Using Stillinger-Weber in LAMMPS, the elastic constant C11 and mean nearest-neighbour distance were calculated for 13 crystals that contain cadmium, and the results are tabulated below.

\begin{tabular}{lrrr}
\hline
crystal & structure & C11 (GPa) & mean nearest-neighbour distance (Å) \\
\hline
Zn2CdHgSe2S2 & P3m1 & 114.0 & 2.4287 \\
Cd6Se5S & P3m1 & 100.3 & 2.5932 \\
Zn2CdS3 & P3m1 & 136.7 & 2.3638 \\
Zn2CdHgSe4 & R3m & 106.4 & 2.5045 \\
Cd5Hg3SeS7 & P3m1 & 109.0 & 2.5329 \\
Zn2CdHgS4 & P3m1 & 133.8 & 2.3867 \\
Cd4Hg4TeSe4S3 & R3m & 91.0 & 2.5825 \\
CdHg3Se2S2 & P3m1 & 94.7 & 2.5563 \\
Cd4TeS3 & P3m1 & 101.0 & 2.5537 \\
Zn3CdTe2SeS & P3m1 & 124.2 & 2.5237 \\
Cd7Se2S5 & R3m & 112.5 & 2.5390 \\
Zn6CdTe5Se2 & R3m & 92.6 & 2.5734 \\
Cd2Hg6Se3S5 & P3m1 & 97.1 & 2.5537 \\
\hline
\end{tabular}

Cd6Se5S has the largest mean nearest-neighbour distance (2.5932 Å), while Zn2CdS3 has the smallest mean nearest-neighbour distance (2.3638 Å). As a tendency, a higher elastic constant C11 goes with a smaller mean nearest-neighbour distance. Cd6Se5S and CdHg3Se2S2 run against this: Cd6Se5S has the higher elastic constant C11 (100.3 GPa against 94.7 GPa), yet its mean nearest-neighbour distance is larger, 2.5932 Å against 2.5563 Å.